Minimum direct gaps of crystals that contain sulfur: calculated values

The minimum direct gaps of 7 crystals that contain sulfur were obtained from HSE06@PBE calculations performed with GPAW and are collected in the table. The crystal structures had been relaxed beforehand with PBE+D3(BJ). The column for the mean atomic mass is given by the formula and does not depend on the calculations.

<table>
<tr><th>crystal</th><th>minimum direct gap (eV)</th><th>mean atomic mass (u)</th></tr>
<tr><td>Al2SeS (P2_1/m)</td><td>2.42</td><td>41.25</td></tr>
<tr><td>Mo4TeSe4S3 (Pm)</td><td>1.56</td><td>76.96</td></tr>
<tr><td>ZrHfSe2S2 (P-3m1)</td><td>1.74</td><td>81.96</td></tr>
<tr><td>Sn5Se9S (P3m1)</td><td>1.35</td><td>89.09</td></tr>
<tr><td>Hf3Se2S4 (P3m1)</td><td>2.31</td><td>91.29</td></tr>
<tr><td>Sb2Te2S (R3m)</td><td>0.64</td><td>106.16</td></tr>
<tr><td>Sb4Te5S (Pm)</td><td>0.46</td><td>115.71</td></tr>
</table>

A tendency is observed for the minimum direct gap to be smaller where the mean atomic mass is higher. Not every pair fits. For Hf3Se2S4 the mean atomic mass is 91.29 u and the minimum direct gap is 2.31 eV. For Mo4TeSe4S3 they are 76.96 u and 1.56 eV. The minimum direct gap of Hf3Se2S4 is larger, although its mean atomic mass is higher. The minimum direct gap ranges from 0.46 eV for Sb4Te5S to 2.42 eV for Al2SeS. Averaged over the 3 crystals that contain tellurium, the minimum direct gap is 0.89 eV. For the remaining crystals, the average is 1.96 eV.